The table below lists the calculated transverse speed of sound and Poisson's ratio of 9 crystals that contain titanium. All values were obtained with LDA in VASP 6.6.1.

| crystal | structure | transverse speed of sound (km/s) | Poisson's ratio |
|---|---|---|---|
| HfTi3N4 | Pm-3m | 5.0 | 0.235 |
| ZrTiN2 | P4/mmm | 5.2 | 0.246 |
| Hf3TiN4 | Pm-3m | 3.9 | 0.247 |
| ZrTiNi2Ge2 | P-4m2 | 3.5 | 0.268 |
| TiTaCo6 | P4/mmm | 3.6 | 0.283 |
| NaLaTi2O6 | Pmm2 | 4.4 | 0.286 |
| BaTiO3 | R3m | 3.3 | 0.291 |
| TiSnO3 | cubic perovskite | 4.0 | 0.293 |
| TiC | zinc blende | 2.9 | 0.415 |

Of all the entries, TiC reaches the highest Poisson's ratio, 0.415, whereas HfTi3N4 shows the lowest, 0.235. As a rule, though not without exceptions, a higher Poisson's ratio goes along with a lower transverse speed of sound in this set. An exception is TiSnO3: its Poisson's ratio is higher than that of ZrTiNi2Ge2 (0.293 against 0.268), yet its transverse speed of sound is higher (4.0 km/s against 3.5 km/s). For the 3 crystals that contain nitrogen, the mean Poisson's ratio comes to 0.243, against 0.306 for all others. The Poisson's ratio of NaLaTi2O6 (0.286) is close to that of BaTiO3 (0.291), whereas their transverse speed of sound is clearly different (4.4 km/s and 3.3 km/s).